## Crystals of space group I-4 that contain selenium compared by effective hole mass, density and refractive index

Calculated values of effective hole mass, density and refractive index for 13 crystals of space group I-4 that contain selenium are collected in the table. The calculations used PBEsol in the unnamed plane-wave code.

| crystal | hole mass (mₑ) | density (g/cm³) | long-wavelength refractive index |
|---|---|---|---|
| ZnGa2Se4 | 0.3 | 5.25 | 2.83 |
| Zn4BeSe5 | 0.3 | 5.23 | 2.67 |
| Ga2CdSe4 | 0.3 | 5.33 | 2.79 |
| AlGaCdSe4 | 0.3 | 4.94 | 2.68 |
| ZnAlGaSe4 | 0.3 | 4.82 | 2.69 |
| GaCuSiSe4 | 0.3 | 5.02 | 2.99 |
| AlCu2BSe4 | 0.4 | 5.30 | 3.02 |
| Al4SeC2S | 0.4 | 3.20 | 2.66 |
| Mg4BeSe5 | 0.5 | 3.47 | 2.25 |
| MgAlGaSe4 | 0.6 | 4.14 | 2.49 |
| LiAgB2Se4 | 0.8 | 5.21 | 2.80 |
| AlAgSiSe4 | 1.0 | 4.79 | 2.75 |
| CaMgGaAgSe4 | 2.0 | 4.28 | 2.50 |

Ga2CdSe4 shows the highest density here (5.33 g/cm³), Al4SeC2S the lowest (3.20 g/cm³). In most cases, the density is higher where the refractive index is higher. Against the trend, the density of GaCuSiSe4 (5.02 g/cm³) is lower than that of Ga2CdSe4 (5.33 g/cm³), even though the refractive index of GaCuSiSe4 is higher, 2.99 against 2.79.